Calculations with r2SCAN+D3(BJ) in the unnamed code gave electronic permittivity and mean nearest-neighbour distance for 12 crystals of three elements, as tabulated below.

```
crystal	electronic relative permittivity	mean nearest-neighbour distance (Å)
Be2I3Br (Cm)	3.41	2.3052
AlGa2N3 (Cm)	4.93	1.9080
MgSnO3 (R-3)	3.56	2.0321
Mg3CdTe4 (Pm)	5.46	2.7859
PtSnS4 (P3m1)	9.08	2.4743
ZnBe3Se4 (P-43m)	5.79	2.2629
MgSnO3 (Cmcm)	3.79	2.0561
ScNbO4 (P2/c)	4.99	1.9390
GeSiC2 (P-6m2)	7.69	1.8164
ZnBeSe2 (P-4m2)	5.97	2.2952
KTaO3 (cubic perovskite)	4.90	2.1554
CuBSe2 (I-42d)	8.83	2.1517
```

Mean nearest-neighbour distance does not follow electronic permittivity in any clear way across this table. The 4 entries that contain oxygen have an average electronic permittivity of 4.31, compared with 6.39 for all other entries.